Computed maximum atomic spin moment, work function and density of states near the Fermi level for films with (101) faces

The table lists the maximum atomic spin moment, work function and density of states near the Fermi level of 9 films with (101) faces, calculated with PBE in SIESTA 5.4.2. Structural relaxation had been carried out separately, with PBEsol.

| crystal | crystal structure | film | max. spin moment of an atom (μB) | work function (eV) | DOS within 0.2 eV of the Fermi level (states/eV per atom) |
|---|---|---|---|---|---|
| BaCr2As2(101) | I4/mmm | 11.5 Å | 3.46 | 3.726 | 0.7 |
| LaMn2Ge2(101) | I4/mmm | 7.5 Å | 3.21 | 4.155 | 0.7 |
| FePt(101) | P4/mmm | 4.4 Å | 3.19 | 4.687 | 0.9 |
| Ba3Mn6Sb2P4(101) | – | 11 Å, Sb at the surface | 3.12 | 4.067 | 0.7 |
| FeNi(101) | P4/mmm | 12.1 Å | 2.85 | 4.749 | 0.8 |
| RbFe2Bi2(101) | I4/mmm | 3.5 Å | 2.67 | 3.317 | 0.6 |
| RbFe2As2(101) | I4/mmm | 3.6 Å | 2.28 | 3.943 | 0.7 |
| Co2B(101) | I4/mcm | 7.9 Å | 1.32 | 4.426 | 1.2 |
| LaCo2P2(101) | I4/mmm | 7.1 Å | 0.00 | 3.987 | 0.6 |

No clear relation between density of states near the Fermi level and maximum atomic spin moment emerges from the table. The maximum atomic spin moment of BaCr2As2(101), 3.46 μB, is the largest in the table, and that of LaCo2P2(101), 0.00 μB, is the smallest.